Computed bulk modulus, density and volume per atom of crystals that contain tin

The table lists 9 crystals that contain tin with their bulk modulus, density and volume per atom. We calculated these values with MACE-MPA-0, using MACE. Unlike the other columns, the mean atomic mass comes from the formula.

| crystal | structure | bulk modulus (GPa) | density (g/cm³) | mean atomic mass (u) | volume per atom (Å³) |
|---|---|---|---|---|---|
| Sn3Pb4Te7 | C2/m | 37.35 | 7.2 | 148.44 | 34.290 |
| Si3Ge5Sn2 | C2 | 61.40 | 4.7 | 68.48 | 24.327 |
| Si5Sn | P2/m | 76.59 | 3.2 | 43.19 | 22.659 |
| Ni3Ag2Sn2 | C2/m | 73.42 | 8.4 | 89.89 | 17.682 |
| Si9SnC2 | P3 | 66.99 | 3.1 | 32.96 | 17.547 |
| CoCuSn | P6_3/mmc | 123.58 | 9.2 | 80.40 | 14.459 |
| BaSn2PbO6 | Fm-3m | 127.09 | 7.9 | 67.79 | 14.295 |
| Zn2SnO4 | Pbam | 148.60 | 6.1 | 44.78 | 12.103 |
| Si5SnC6 | Pm | 191.38 | 4.0 | 27.60 | 11.411 |

The bulk modulus spans from 37.35 GPa for Sn3Pb4Te7 to 191.38 GPa for Si5SnC6. Crystals with a larger volume per atom tend to have a lower bulk modulus. The trend is not strict. Si5Sn and Si9SnC2 run against this trend. Si5Sn has the larger volume per atom (22.659 Å³ against 17.547 Å³). Yet its bulk modulus is higher (76.59 GPa against 66.99 GPa).